Computed defect formation energy and outward shift of the neighbours of point defects in crystals that contain cadmium

Listed here are 6 point defects in crystals that contain cadmium with their defect formation energy and outward shift of the neighbours. These are calculated values, obtained with PET-OMAD-S in UPET 0.3.1, not measurements.

```
crystal	crystal structure	defect	defect formation energy (eV)	mean outward shift of neighbours (Å)
ZnCd4Te5	R3m	Cd vacancy (site 4 of 4), cell of 29 atoms	2.3	-0.3
Zn3CdHg3Te7	R3m	Hg-on-Zn antisite (site 1 of 3), cell of 42 atoms	0.5	0.1
Zn5Cd	P-6m2	Zn vacancy (site 3 of 3), cell of 23 atoms	0.4	-0.1
Cd2Rh	P4/mmm	Cd-on-Rh antisite, −0.8% biaxial strain in the (001) plane, cell of 24 atoms	0.1	0.0
CdAg	CsCl type	Ag-on-Cd antisite, cell of 32 atoms	0.0	0.0
Cd2SeS	P3m1	S-on-Se antisite, cell of 36 atoms	-0.2	-0.1
```

Sorting the table by the outward shift of the neighbours leaves the defect formation energy without any clear pattern. The outward shift of the neighbours ranges from −0.3 Å for the Cd vacancy in ZnCd4Te5 to 0.1 Å for the Hg-on-Zn antisite in Zn3CdHg3Te7.

The defects are neutral, and their energies are for atoms exchanged with the pure elements.